This table holds surface energy and minimum direct gap of 12 films with (001) faces. Each value is a PBEsol result from Quantum ESPRESSO.

| crystal | crystal structure | film | surface energy (J/m²) | minimum direct gap (eV) |
|---|---|---|---|---|
| HfGeO4(001) | I4_1/a | 7.8 Å | 1.13 | 3.9 |
| TiGeO4(001) | P-42_1m | 5.9 Å | 1.06 | 2.9 |
| CsSi(001) | Cmcm | 7.8 Å | 0.36 | 0.3 |
| TaAlO4(001) | C2/m | 6.2 Å | 0.88 | 4.3 |
| Pb3Se2S(001) | Immm | 12.8 Å | 0.39 | 0.7 |
| LiBr(001) | rock salt | 16.2 Å | 0.15 | 4.9 |
| CaBr2(001) | Pnnm | 6.5 Å | 0.39 | 4.2 |
| NaH(001) | rock salt | 12.0 Å | 0.23 | 4.0 |
| PbSe(001) | rock salt | 6.1 Å | 0.20 | 1.1 |
| LiNbO3(001) | C2/c | 14.7 Å | 2.28 | 2.8 |
| Ta2O5(001) | C2/c | 5.4 Å | 1.66 | 2.7 |
| SnO2(001) | Pbcn | 5.3 Å | 1.40 | 1.0 |

Of all entries, LiBr(001) shows the largest minimum direct gap (4.9 eV) and CsSi(001) the smallest (0.3 eV). In this table, minimum direct gap and surface energy show no clear relation.